## Calculated surface energy and work function for films that contain germanium

The table below gives the surface energy and work function of 12 films that contain germanium, calculated with LDA in VASP 6.6.1.

| crystal | crystal structure | film | surface energy (J/m²) | work function (eV) |
|---|---|---|---|---|
| Ti2Ni2SiGe(100) | Pmn2_1 | 7.3 Å | 2.79 | 4.687 |
| NiGe(100) | Pnma | 7.9 Å | 2.17 | 4.887 |
| Fe3Ge(0001) | P6_3/mmc | 4.0 Å | 2.00 | 5.091 |
| GePb(11-20) | R-3m | 3.4 Å | 0.59 | 4.412 |
| NbMnGe(10-10) | P-62m | 11.0 Å | 2.86 | 4.404 |
| NiPdSiGe(010) | Pmc2_1 | 17.7 Å | 1.92 | 4.633 |
| Ag3Ge(11-20) | P-6m2 | 5.7 Å | 1.02 | 4.678 |
| BaZrGe2(100) | Pmn2_1 | 7.8 Å | 0.77 | 3.050 |
| TiGe2(010) | Fddd | 10.7 Å | 1.65 | 4.832 |
| Co2SiGe(001) | P2_1 | 8.9 Å | 2.37 | 4.837 |
| RuGe(110) | CsCl type | 17.0 Å | 1.63 | 5.091 |
| Pt2SiGe(010) | Pmc2_1 | 6.0 Å | 2.04 | 5.032 |

Within this set, knowing the work function of a crystal says little about its surface energy. A near match in work function, 4.687 eV for Ti2Ni2SiGe(100) and 4.678 eV for Ag3Ge(11-20), does not carry over to the surface energy, which is 2.79 J/m² and 1.02 J/m² respectively.